Calculated surface energy, ionisation energy, electron affinity and band gap for 9 films with (100) faces follow. Method: PBE, program: Quantum ESPRESSO.

| crystal | crystal structure | film | surface energy (J/m²) | ionisation energy (eV) | electron affinity (eV) | band gap (eV) |
|---|---|---|---|---|---|---|
| ZnCd2Te3(100) | I-4m2 | 4.6 Å | 0.2 | 5.3 | 3.39 | 1.946 |
| Ga3SbAsP(100) | Imm2 | 8.2 Å | 0.5 | 4.7 | 4.01 | 0.638 |
| Hg5Te3Se2(100) | C2 | 20.5 Å | 0.2 | 5.3 | 5.18 | 0.157 |
| HfSnO4(100) | P-42_1m | 4.8 Å | 1.1 | 7.8 | 5.46 | 2.314 |
| Zn4BeSe5(100) | I-4m2 | 5.9 Å | 0.4 | 5.7 | 3.83 | 1.826 |
| AlGaWO6(100) | P-42_1m | 6.9 Å | 1.0 | 7.7 | 5.70 | 2.019 |
| Zn2CdO3(100) | C2 | 5.1 Å | 0.8 | 5.4 | 4.39 | 1.039 |
| SrSnO3(100) | Pnma | 11.6 Å | 1.1 | 6.0 | 4.76 | 1.281 |
| Ge4Se5S3(100) | C2 | 10.2 Å | 0.3 | 5.6 | 4.33 | 1.319 |

Ionisation energy and band gap tend to rise together: where ionisation energy is higher, band gap is usually larger. SrSnO3(100) and ZnCd2Te3(100) go against this tendency. SrSnO3(100) has the higher ionisation energy (6.0 eV against 5.3 eV), yet its band gap is smaller: 1.281 eV against 1.946 eV. ZnCd2Te3(100) (5.3 eV) and Zn2CdO3(100) (5.4 eV) are close in ionisation energy, yet their band gap is 1.946 eV and 1.039 eV.